# Calculated maximum shift of a host atom, maximum atomic spin moment, density of states near the Fermi level and outward shift of the neighbours across iron vacancies

Using r2SCAN in VASP, we calculated the maximum shift of a host atom, maximum atomic spin moment, density of states near the Fermi level and outward shift of the neighbours of 6 iron vacancies, and the results are listed below.

\begin{tabular}{lrrrrrr}
\hline
crystal & crystal structure & defect & max. shift of a host atom (Å) & max. spin moment of an atom (μB) & DOS within 0.4 eV of the Fermi level (states/eV per atom) & mean outward shift of neighbours (Å) \\
\hline
BaFe2As2 & I4/mmm & Fe vacancy, cell of 24 atoms & 0.312 & 2.83 & 0.62 & -0.067 \\
Fe & bcc & Fe vacancy, cell of 31 atoms & 0.141 & 2.88 & 0.75 & -0.141 \\
Al3Fe2 & I4/mmm & Fe vacancy, cell of 24 atoms & 0.141 & 1.54 & 0.50 & -0.067 \\
Fe3Ni & Cu3Au type & Fe vacancy, cell of 31 atoms & 0.128 & 2.93 & 0.84 & -0.067 \\
Fe2B & I4/mcm & Fe vacancy, cell of 23 atoms & 0.117 & 2.65 & 0.45 & -0.028 \\
ZrFe2 & cubic Laves & Fe vacancy, cell of 23 atoms & 0.021 & 2.46 & 0.69 & -0.018 \\
\hline
\end{tabular}

Crystals with a larger maximum atomic spin moment tend to have a higher density of states near the Fermi level as well, though there are exceptions. Exceptions exist. Take the Fe vacancy in BaFe2As2: its maximum atomic spin moment, 2.83 μB, is larger than that of the Fe vacancy in ZrFe2, 2.46 μB. Yet its density of states near the Fermi level, 0.62 states/eV per atom, is lower than that of the Fe vacancy in ZrFe2, 0.69 states/eV per atom. For maximum atomic spin moment, the extremes are the Fe vacancy in Fe3Ni (2.93 μB), with the largest value, and the Fe vacancy in Al3Fe2 (1.54 μB), with the smallest value.